### Density and formation energy across crystals of 5 elements

We calculate the density and formation energy of 12 crystals of 5 elements with BEEF-vdW, using VASP 6.6.1, and collect the results in the table below. Unlike the other columns, the mean atomic mass comes directly from the formula rather than from the calculations.

```
crystal        structure  density (g/cm³)  formation energy (eV/atom)  mean atomic mass (u)
ZnCu2SnSe3S           Cm            5.101                      −0.421                  72.5
BaSrCu2S2F2         P4mm            5.032                      −2.164                  56.8
ZnCu2SnSe2S2        Fmm2            4.884                      −0.446                  66.7
ZnCu2GeTe2Se2         P1            5.429                      −0.269                  84.8
Ga2CuAgTe2Se2         C2            5.422                      −0.354                  90.5
MgCuAgSiSe4          I-4            4.542                      −0.512                  67.5
ZnAg2SnSe3S           Cm            5.145                      −0.368                  83.6
Al4Cu2AsPSe4        C222            4.034                      −0.601                  54.7
TiZnCu2Se2S2        Fmm2            4.496                      −0.697                  57.8
Hg2GeSnAsP3           P1            6.063                       0.102                  95.0
Hg2GeSnAs2P2          C2            6.191                       0.098                 100.5
ZnCu2PbSe2S2        Fmm2            5.468                      −0.366                  77.7
```

The formation energy ranges from −2.164 eV/atom for BaSrCu2S2F2 to 0.102 eV/atom for Hg2GeSnAsP3. In most cases, the crystal with the higher mean atomic mass also has the higher formation energy. BaSrCu2S2F2 departs from this trend: its mean atomic mass is higher than that of Al4Cu2AsPSe4 (56.8 u against 54.7 u), yet its formation energy is lower (−2.164 eV/atom against −0.601 eV/atom). For the 3 crystals that contain germanium, we find a mean formation energy of −0.023 eV/atom. The remaining crystals average −0.659 eV/atom. Although the mean atomic mass of BaSrCu2S2F2 (56.8 u) is close to that of TiZnCu2Se2S2 (57.8 u), the two differ clearly in formation energy, with −2.164 eV/atom and −0.697 eV/atom.